# Defect formation energy and maximum shift of a host atom of nitrogen interstitials

The table below lists the defect formation energy and maximum shift of a host atom of 8 nitrogen interstitials, all calculated with PET-MAD-S 1.6 in UPET 0.3.1.

```
crystal   crystal structure                                                                    defect  defect formation energy (eV)  max. shift of a host atom (Å)
ScTi3N4               Pm-3m                                          N interstitial, cell of 33 atoms                           3.7                          0.655
HfN               NiAs type                                          N interstitial, cell of 37 atoms                           3.5                          0.662
NbN                 WC type                                          N interstitial, cell of 37 atoms                           4.0                          0.671
TaNbC2                P-3m1                                          N interstitial, cell of 33 atoms                           2.2                          0.464
HfTa2Si6               C222                                          N interstitial, cell of 37 atoms                           0.4                          0.341
Mg                      hcp                                          N interstitial, cell of 37 atoms                          -1.5                          0.097
Pt2Sn3             P6_3/mmc                                          N interstitial, cell of 31 atoms                           2.4                          0.328
Cu                      hcp  N interstitial, +2% biaxial strain in the (0001) plane, cell of 37 atoms                           1.6                          0.116
```

The defect formation energy and the maximum shift of a host atom broadly move together here, with a higher defect formation energy typically paired with a larger maximum shift of a host atom. The tendency does not hold for the N interstitial in ScTi3N4 and the N interstitial in HfN. Although the defect formation energy of the N interstitial in ScTi3N4 is higher (3.7 eV against 3.5 eV), its maximum shift of a host atom is smaller than that of the N interstitial in HfN (0.655 Å against 0.662 Å).

The defect energies are for neutral defects, with the atoms exchanged with the pure elements.